**Films with (010) faces: surface energy and mean nearest-neighbour distance**

We calculated the surface energy and mean nearest-neighbour distance of 13 films with (010) faces with SevenNet-0. The calculations used SevenNet 0.13.0. The table gives the results.

| crystal | crystal structure | film | surface energy (J/m²) | mean nearest-neighbour distance (Å) |
|---|---|---|---|---|
| ZrHfO4(010) | P2_1/m | 3.6 Å | 0.848 | 2.02 |
| Ti5CN4(010) | Immm | 6.4 Å | 1.474 | 2.07 |
| Sc2InN3(010) | Immm | 9.1 Å | 0.870 | 2.23 |
| NiIrSi2(010) | Pmc2_1 | 12.0 Å | 2.384 | 2.34 |
| Ru2AsP(010) | Pmn2_1 | 5.6 Å | 1.223 | 2.38 |
| NiPdSi2(010) | Pmn2_1 | 16.0 Å | 1.139 | 2.38 |
| Pd2SiGe(010) | Pmc2_1 | 12.3 Å | 1.178 | 2.45 |
| HfTiSi2(010) | Pmc2_1 | 10.3 Å | 2.116 | 2.52 |
| SnS(010) | Pnma | 8.0 Å | 0.239 | 2.56 |
| VW3Si8(010) | Immm | 7.9 Å | 1.160 | 2.56 |
| WMoSi4(010) | Cmmm | 7.9 Å | 1.229 | 2.56 |
| ZrHfSi2(010) | Pmc2_1 | 5.3 Å | 2.067 | 2.57 |
| Ti9Se2(010) | Pbam | 15.3 Å | 1.228 | 2.67 |

We find no clear link between surface energy and mean nearest-neighbour distance in these crystals. For the 7 crystals that contain silicon, the surface energy averages 1.610 J/m². The remaining crystals average 0.980 J/m². For surface energy, NiIrSi2(010) stands at the top with 2.384 J/m². SnS(010) stands at the bottom with 0.239 J/m².